### Survey of distance to the site's neighbours and change in volume per atom in point defects in crystals that contain platinum

Calculations with SevenNet-0 in SevenNet gave the distance to the site's neighbours and change in volume per atom of the 19 point defects in crystals that contain platinum shown below.

```json
[
  {"crystal": "AlCuPt2", "crystal structure": "P4/mmm", "defect": "25% Sn", "mean distance to neighbours (Å)": 2.816, "change in volume (%)": 3.38},
  {"crystal": "Al2Pt", "crystal structure": "antifluorite", "defect": "Ir-doped, cell of 24 atoms", "mean distance to neighbours (Å)": 2.551, "change in volume (%)": -0.01},
  {"crystal": "CaPtB2O6", "crystal structure": "R-3", "defect": "12.5% Si", "mean distance to neighbours (Å)": 1.688, "change in volume (%)": 0.78},
  {"crystal": "NiPtSi", "crystal structure": "half-Heusler", "defect": "Pd-doped, cell of 24 atoms", "mean distance to neighbours (Å)": 2.409, "change in volume (%)": -0.09},
  {"crystal": "Ni3Pt", "crystal structure": "Cu3Au type", "defect": "Mn-doped, cell of 32 atoms", "mean distance to neighbours (Å)": 2.615, "change in volume (%)": 0.41},
  {"crystal": "Ni6Pt", "crystal structure": "R-3m", "defect": "4.17% Pd", "mean distance to neighbours (Å)": 2.580, "change in volume (%)": 1.21},
  {"crystal": "NiCu9Pt2", "crystal structure": "P4/mmm", "defect": "5.56% Au", "mean distance to neighbours (Å)": 2.629, "change in volume (%)": 2.57},
  {"crystal": "MnPt5P", "crystal structure": "P4/mmm", "defect": "Au-doped, cell of 28 atoms", "mean distance to neighbours (Å)": 2.619, "change in volume (%)": 0.73},
  {"crystal": "Co2Pt", "crystal structure": "CdI2 type", "defect": "25% Cu", "mean distance to neighbours (Å)": 2.627, "change in volume (%)": -2.53},
  {"crystal": "Al4Ni3Pt", "crystal structure": "P4/mmm", "defect": "Ga-doped, cell of 32 atoms", "mean distance to neighbours (Å)": 2.645, "change in volume (%)": 3.50},
  {"crystal": "CoNiPt2Si4", "crystal structure": "Pm", "defect": "Al-doped, cell of 32 atoms", "mean distance to neighbours (Å)": 2.661, "change in volume (%)": 1.86},
  {"crystal": "TiPt3", "crystal structure": "P6_3/mmc", "defect": "Hf-doped, cell of 32 atoms", "mean distance to neighbours (Å)": 2.829, "change in volume (%)": 0.86},
  {"crystal": "NiPtSiGe", "crystal structure": "Pm", "defect": "Zn-doped, cell of 32 atoms", "mean distance to neighbours (Å)": 2.703, "change in volume (%)": 0.27},
  {"crystal": "PtGe2", "crystal structure": "Pnnm", "defect": "As-doped, cell of 24 atoms", "mean distance to neighbours (Å)": 2.555, "change in volume (%)": 0.10},
  {"crystal": "NiPt3", "crystal structure": "Cu3Au type", "defect": "16.7% Zn", "mean distance to neighbours (Å)": 2.731, "change in volume (%)": -1.39},
  {"crystal": "Fe3CoNiPt", "crystal structure": "P4mm", "defect": "16.7% Al", "mean distance to neighbours (Å)": 2.622, "change in volume (%)": 1.26},
  {"crystal": "CoPtO2", "crystal structure": "R-3m", "defect": "14.3% Ag", "mean distance to neighbours (Å)": 2.048, "change in volume (%)": 0.93},
  {"crystal": "La2AuPt", "crystal structure": "Amm2", "defect": "25% Sr", "mean distance to neighbours (Å)": 3.200, "change in volume (%)": 0.77},
  {"crystal": "VPt3", "crystal structure": "I4/mmm", "defect": "Ni-doped, cell of 32 atoms", "mean distance to neighbours (Å)": 2.708, "change in volume (%)": -1.05}
]
```

No clear relation between change in volume per atom and distance to the site's neighbours is apparent in this table. At the two ends of the range in change in volume per atom stand Ga-doped Al4Ni3Pt, with 3.50 %, and Co2Pt with 25% Cu, with −2.53 %. CaPtB2O6 with 12.5% Si and La2AuPt with 25% Sr are close in change in volume per atom, at 0.78 % and 0.77 %, yet well apart in distance to the site's neighbours, at 1.688 Å and 3.200 Å. Crystals that contain aluminium, 3 in number, show a mean change in volume per atom of 2.29 %, while the others show 0.42 %.